## Static permittivity and maximum zone-centre phonon frequency without LO shift of crystals of three elements

The table holds the static permittivity and maximum zone-centre phonon frequency without LO shift of 9 crystals of three elements. All values are my own calculations with PBEsol, run in Quantum ESPRESSO.

| crystal | structure | static relative permittivity | max. phonon at Γ, no LO shift (cm⁻¹) |
|---|---|---|---|
| ScNbO4 | P2/c | 26.88 | 805.75 |
| ZnWO4 | P2/c | 18.66 | 885.41 |
| HfSn3O8 | Cmmm | 14.99 | 751.72 |
| Si5SnN8 | R-3m | 14.23 | 905.42 |
| GeSiC2 | P-4m2 | 10.78 | 780.96 |
| KTlI2 | P-3m1 | 9.72 | 114.23 |
| In2Si2O7 | C2/m | 9.52 | 1126.47 |
| MgZn2S3 | P3m1 | 8.25 | 412.79 |
| SnSiO4 | I-4 | 5.04 | 928.73 |

As far as I can tell, the static permittivity and the maximum zone-centre phonon frequency without LO shift vary independently in this table. Mean maximum zone-centre phonon frequency without LO shift: 899.62 cm⁻¹ over the 5 crystals that contain oxygen, 553.35 cm⁻¹ over the rest.